### Effective hole mass and minimum optical phonon frequency of crystals that contain lutetium

The table below lists the effective hole mass and minimum optical phonon frequency of 6 crystals that contain lutetium, all calculated with PBEsol in the unnamed code.

| crystal | structure | hole mass (mₑ) | min. optical phonon at Γ (cm⁻¹) |
|---|---|---|---|
| LuScAl2O6 | I-42m | 1.09 | −250.1 |
| LaLuO3 | P-6m2 | 1.74 | 82.3 |
| LuScTa2O8 | I-4m2 | 1.48 | −30.8 |
| KCaLuH6 | P-6m2 | 0.77 | −708.6 |
| LuYIn2O6 | Imm2 | 1.32 | −128.8 |
| LuGaO3 | C2/m | 1.15 | 42.5 |

By and large, the higher the minimum optical phonon frequency, the larger the effective hole mass. The tendency has exceptions, among them LuGaO3 and LuScTa2O8. Although the minimum optical phonon frequency of LuGaO3 is higher, at 42.5 cm⁻¹ against −30.8 cm⁻¹, its effective hole mass is smaller: 1.15 mₑ against 1.48 mₑ.

In the table below, a negative phonon frequency is the usual shorthand for an imaginary one, and an imaginary frequency means the structure is not stable in this form.